## Exercise: band gaps across crystals of space group Fm-3m that contain oxygen

In this exercise we work with 8 crystals of space group Fm-3m that contain oxygen, whose band gaps were computed at the HSEsol level in the unnamed code. The crystal structures used here had previously been relaxed with PBE. The mean atomic mass is not a calculated result: it follows directly from the formula.

```
crystal,mean atomic mass (u),band gap (eV)
Ba2FeMoO6,52.24,0.00
Sr2MgMoO6,39.15,3.28
Ba2ZnMoO6,53.20,3.51
KLaHf2O6,63.10,4.50
Sr2MgReO6,48.17,0.00
KLaZr2O6,45.64,4.19
Sr2HfFeO6,50.56,0.00
KLaTi2O6,36.97,3.12
```

Consider the series KLaTi2O6 3.12 eV, KLaZr2O6 4.19 eV, KLaHf2O6 4.50 eV. One element is replaced by the next heavier member of its group each time, and each step raises the band gap. Within this table, band gap and mean atomic mass show no clear relation. The 3 crystals that contain potassium have a mean band gap of 3.94 eV. The others average 1.36 eV.